The table lists the density of states near the Fermi level and defect formation energy of 13 hydrogen interstitials, as calculated with LDA in GPAW 26.7.0.

| crystal | crystal structure | defect | DOS within 0.4 eV of the Fermi level (states/eV per atom) | defect formation energy (eV) |
|---|---|---|---|---|
| BaNbO3 | P6_3/mmc | H interstitial, cell of 31 atoms | 0.216 | 0.95 |
| Ge3Sn | P3m1 | H interstitial, cell of 33 atoms | 0.171 | 0.89 |
| Co3NiSi8 | Cmmm | H interstitial, cell of 25 atoms | 0.211 | 0.69 |
| PbGeO3 | cubic perovskite | H interstitial, cell of 41 atoms | 0.028 | 0.25 |
| PdPTe | Cm | H interstitial, cell of 25 atoms | 0.391 | 0.07 |
| TiNbAl6 | C2/m | H interstitial, cell of 25 atoms | 0.259 | 0.04 |
| Nb2GaC | P6_3/mmc | H interstitial, cell of 33 atoms | 0.372 | 0.02 |
| Si4GeC | Imm2 | H interstitial, cell of 31 atoms | 0.130 | -0.07 |
| MgCuO2 | I4_1/amd | H interstitial, cell of 33 atoms | 0.321 | -0.33 |
| Ta2Si | I4/mcm | H interstitial, cell of 25 atoms | 0.564 | -0.48 |
| YTi2Ga4 | I4/mmm | H interstitial, cell of 29 atoms | 0.709 | -0.58 |
| TiTaCo6 | P4/mmm | H interstitial, cell of 33 atoms | 1.084 | -0.74 |
| Hf2Si | I4/mcm | H interstitial, cell of 25 atoms | 0.410 | -0.91 |

In general, the defect formation energy is lower where the density of states near the Fermi level is higher. An exception is found for the H interstitial in BaNbO3 and the H interstitial in PbGeO3: the density of states near the Fermi level of the H interstitial in BaNbO3 is higher (0.216 states/eV per atom against 0.028 states/eV per atom), yet its defect formation energy is higher (0.95 eV against 0.25 eV).